For 9 crystals that contain oxygen, the band gap and bulk modulus were calculated with r2SCAN+rVV10, using the unnamed code. The results are given in the table below. The mean atomic mass is not a result of the calculations, but follows directly from the formula.

| crystal | structure | band gap (eV) | mean atomic mass (u) | bulk modulus (GPa) |
|---|---|---|---|---|
| HgCr2O4 | spinel | 0.74 | 52.65 | 187 |
| PbTiO3 | cubic perovskite | 1.90 | 60.61 | 198 |
| K2O | antifluorite | 2.22 | 31.40 | 34 |
| GeO2 | rutile | 2.57 | 34.88 | 252 |
| Na2O | antifluorite | 2.61 | 20.66 | 54 |
| MgO2H2 | P-3m1 | 5.25 | 11.66 | 54 |
| Li2O | antifluorite | 5.72 | 9.96 | 89 |
| MgAl2O4 | spinel | 6.19 | 20.32 | 203 |
| BeO | wurtzite | 8.54 | 12.51 | 228 |

No clear connection between the band gap and the bulk modulus can be seen among these crystals. The highest bulk modulus in the table belongs to GeO2, at 252 GPa, and the lowest to K2O, at 34 GPa.